For 10 crystals of space group Imm2, we calculated the minimum optical phonon frequency, estimated Vickers hardness and effective electron mass with PBEsol, using the unnamed code, and the results are collected in the table below.

```
crystal      min. optical phonon at Γ (cm⁻¹)  estimated Vickers hardness (GPa)  electron mass (mₑ)
Ga2In3P5                                  59                                 6                0.07
Al5SbAs2P2                                58                                 6                0.35
Ga5As4P                                   64                                 7                0.04
Al5Sb2As3                                 55                                 5                0.33
Al3Sb2As                                  63                                 5                0.35
AlGa2N3                                  174                                17                0.21
Ga5As2P3                                  69                                 7                0.08
Al2Ga2InN5                               100                                14                0.19
Al2Ga2InAs5                               49                                 6                0.05
Ga5SbAs2P2                                49                                 6                0.05
```

In general, the estimated Vickers hardness is higher where the minimum optical phonon frequency is higher, although the trend is not strict. Compare Al3Sb2As with Al2Ga2InAs5. The minimum optical phonon frequency is higher for Al3Sb2As (63 cm⁻¹ against 49 cm⁻¹), but the estimated Vickers hardness of Al3Sb2As is lower (5 GPa against 6 GPa). Of the entries, 7 crystals contain arsenic, and their mean minimum optical phonon frequency is 58 cm⁻¹, whereas the remaining crystals average 111 cm⁻¹. The calculations do not establish that every crystal listed here can be made, and a few of them exist only on paper.